Computed change in volume per atom and distance to the site's neighbours of point defects in crystals that contain cadmium

The change in volume per atom and distance to the site's neighbours in the following table were computed in MACE with MACE-MPA-0, for 9 point defects in crystals that contain cadmium.

```
crystal,crystal structure,defect,change in volume (%),mean distance to neighbours (Å)
Cd3SeS2,Cmc2_1,16.7% Al,-3.9,2.374
ZnCdHg2Te4,Pmm2,12.5% As,-3.1,2.576
MgZn2CdO4,Amm2,25% Fe,0.4,2.042
Cd4Te3Se,P-43m,16.7% Bi,0.6,2.860
Zn3Cd2Hg3S8,P3m1,16.7% Au,0.8,2.490
Cd3Hg3Se4S2,P3m1,"Br-doped, cell of 36 atoms",1.2,3.020
HgCdSe2,Pmn2_1,6.25% Bi,1.5,2.844
Cd6SeS5,Cm,20% As,2.7,2.643
Mg2Zn3CdO6,P3m1,16.7% Ga,4.9,2.090
```

The smallest change in volume per atom belongs to Cd3SeS2 with 16.7% Al, at -3.9 %. The largest belongs to Mg2Zn3CdO6 with 16.7% Ga, at 4.9 %. Comparing the change in volume per atom with the distance to the site's neighbours, there is no clear relation between them for this set of crystals.